**Crystals of space group I-42m: c-axis lattice thermal conductivity at 300 K, density and mean nearest-neighbour distance**

This table lists the c-axis lattice thermal conductivity at 300 K, density and mean nearest-neighbour distance of 6 crystals of space group I-42m, which I calculated with PET-OMat-S in UPET.

```
crystal    c-axis lattice thermal conductivity at 300 K (W/(m K))  density (g/cm³)  mean nearest-neighbour distance (Å)
GaAl3As4                                                     34.4            3.958                                 2.48
AlGa2InP4                                                    29.1            3.797                                 2.41
Al3GaSb4                                                     26.3            4.384                                 2.70
Si7Ge                                                        50.5            2.691                                 2.37
Si7Sn                                                        31.9            2.977                                 2.39
Si7C                                                         72.7            2.494                                 2.10
```

In this table Al3GaSb4 reaches the highest density, 4.384 g/cm³, while Si7C has the lowest density, 2.494 g/cm³. Every crystal holds the same rank by density as by mean nearest-neighbour distance. The 3 crystals that contain silicon have a mean density of 2.721 g/cm³, the others one of 4.046 g/cm³.